This table holds calculated volume per atom and density for 10 crystals of four elements. I ran the calculations in GPAW at the PBE+D3(BJ) level. The mean atomic mass in the table is not a calculated result. It follows from the formula.

```
crystal            mean atomic mass (u)  volume per atom (Å³)  density (g/cm³)
W3SnTe3Se5 (Pm)                  120.66                 23.14             8.66
ZrW3Se5S3 (P3m1)                  94.48                 19.82             7.92
NbWSe2S2 (Pmm2)                   83.13                 19.16             7.20
NbMoSe3S (P3m1)                   76.30                 19.74             6.42
TaSnSe2S2 (Pm)                    86.95                 23.05             6.27
TiMoTe2S2 (P-6m2)                 77.19                 20.65             6.21
YBiSe2S (R3m)                     97.58                 26.81             6.04
Zn3TeSeS (P3m1)                   72.46                 23.25             5.18
AlGaInAs3 (P3m1)                  72.72                 24.71             4.89
ZrHfTi2S8 (P2/m)                  51.83                 19.89             4.33
```

- In most pairs of crystals, the one with the higher mean atomic mass also has the higher density.
- One deviation concerns YBiSe2S and NbWSe2S2: with 97.58 u against 83.13 u, YBiSe2S has the higher mean atomic mass, yet its density, 6.04 g/cm³, is lower than the 7.20 g/cm³ of NbWSe2S2.
- I find YBiSe2S to be less dense than NbWSe2S2 despite its heavier atoms. Each atom occupies more space (26.81 Å³ against 19.16 Å³), and that accounts for the difference.
- The 3 crystals that contain tungsten have a mean density of 7.93 g/cm³, the others one of 5.62 g/cm³.
- In this table the highest density belongs to W3SnTe3Se5, with 8.66 g/cm³, and the lowest density to ZrHfTi2S8, with 4.33 g/cm³.